# Calculated formation energy, elastic constant C13 and density of crystals that contain sodium

The following table contains calculated values of the formation energy, elastic constant C13 and density for 17 crystals that contain sodium. The calculations were carried out in GPAW with PBEsol.

```
crystal             formation energy (eV/atom)  C13 (GPa)  density (g/cm³)
NaZn2 (P6/mmm)                            0.10       24.9            4.749
Na2Zn2SeC (P4mm)                          0.00        0.0            4.298
CsNaH2 (R-3m)                            -0.12        7.0            3.086
NaLiH2 (P4/mmm)                          -0.27       13.3            1.198
NaBH4 (P4_2/nmc)                         -0.33       12.5            1.222
Na3Bi (P6_3/mmc)                         -0.39        4.3            3.782
NaLi5Sb2 (P3m1)                          -0.59        6.9            2.981
NaCuSe (P4/nmm)                          -0.59       30.4            4.961
Na7AgO4 (R-3m)                           -0.89       25.5            2.274
KNa2PS4 (I-42m)                          -0.94       15.8            2.069
Na2Li2SeS (R3m)                          -1.11       24.6            2.273
Na2TeO3 (P-3)                            -1.50       14.5            4.088
NaSbO3 (P4/mbm)                          -1.60       68.0            5.534
NaAgF2 (R-3m)                            -1.76       56.7            5.255
NaReO4 (I4_1/amd)                        -1.82       31.3            4.585
Na2TaNbO6 (P4/mmm)                       -2.61       72.5            5.628
BaNaVF6 (P312)                           -3.16       41.6            3.663
```

Crystals with a higher elastic constant C13 mostly have a lower formation energy. An exception is found in NaZn2 and NaLi5Sb2: NaZn2 has the higher elastic constant C13 of the two (24.9 GPa against 6.9 GPa), yet its formation energy is higher than that of NaLi5Sb2 (0.10 eV/atom against -0.59 eV/atom). The elastic constant C13 ranges from 0.0 GPa for Na2Zn2SeC to 72.5 GPa for Na2TaNbO6.